## Results on gap between filled and empty levels and maximum atomic spin moment for point defects in crystals that contain oxygen

The table below lists the gap between filled and empty levels and maximum atomic spin moment of 8 point defects in crystals that contain oxygen, as calculated with HSE06@PBE in GPAW 26.7.0. All calculations start from structures that had previously been relaxed with PBE.

```
crystal  crystal structure                                          defect  gap between filled and empty levels (eV)  max. spin moment of an atom (μB)
MgO              rock salt                H interstitial, cell of 33 atoms                                     2.464                               0.2
MgSiO3                 R32                    Mg vacancy, cell of 39 atoms                                     0.233                               0.2
ZrO2              P4_2/nmc                                         6.25% N                                     1.655                               0.2
YNbO4                 C2/c                                         6.25% N                                     1.976                               0.2
HfO2              P4_2/nmc  12.5% N, +1% biaxial strain in the (001) plane                                     2.481                               0.3
HfSn3O8               P2/m                                         6.25% N                                     3.014                               0.3
YTaO4                 P2/c                       F-doped, cell of 24 atoms                                     1.028                               0.5
SiO2              P4_12_12                    Si vacancy, cell of 23 atoms                                     1.752                               0.6
```

The data do not show any evident connection between the maximum atomic spin moment and the gap between filled and empty levels. The gap between filled and empty levels ranges from 0.233 eV for the Mg vacancy in MgSiO3 to 3.014 eV for HfSn3O8 with 6.25% N.